For 9 films with (100) faces that contain selenium I ran HSE03 calculations in VASP. The table shows the resulting electron affinity and minimum direct gap. For the structures I used PBEsol relaxations done in advance, with a different method from the one used here.

| crystal | crystal structure | film | electron affinity (eV) | minimum direct gap (eV) |
|---|---|---|---|---|
| GaCu2BSe4(100) | I-4 | 10.8 Å | 4.99 | 0.876 |
| GaInSe2(100) | Pmn2_1 | 6.0 Å | 4.85 | 1.071 |
| Te2Se(100) | C2 | 7.2 Å | 3.94 | 1.199 |
| Hg3Te2Se(100) | I-4m2 | 4.5 Å | 3.80 | 1.559 |
| Ag2Se(100) | P2_12_12_1 | 9.0 Å | 4.07 | 1.897 |
| LaCuSeO(100) | P4/nmm | 4.0 Å | 2.57 | 1.901 |
| Zn3CdHgSe5(100) | Imm2 | 6.2 Å | 3.80 | 1.947 |
| MgHg2SeS2(100) | I-4m2 | 4.2 Å | 3.83 | 2.160 |
| Zn5TeSe2S2(100) | Imm2 | 4.0 Å | 2.96 | 2.606 |

I get the largest electron affinity for GaCu2BSe4(100), 4.99 eV, and the smallest electron affinity for LaCuSeO(100), 2.57 eV. I see a tendency for a larger minimum direct gap to come with a smaller electron affinity, with a few entries that don't follow it. One case that doesn't fit is MgHg2SeS2(100) compared with LaCuSeO(100). The minimum direct gap of MgHg2SeS2(100) is 2.160 eV and that of LaCuSeO(100) is 1.901 eV, but the electron affinity of MgHg2SeS2(100) (3.83 eV) is larger than the 2.57 eV of LaCuSeO(100). Ag2Se(100) and LaCuSeO(100) have nearly the same minimum direct gap (1.897 eV and 1.901 eV), but their electron affinity differs clearly: 4.07 eV against 2.57 eV.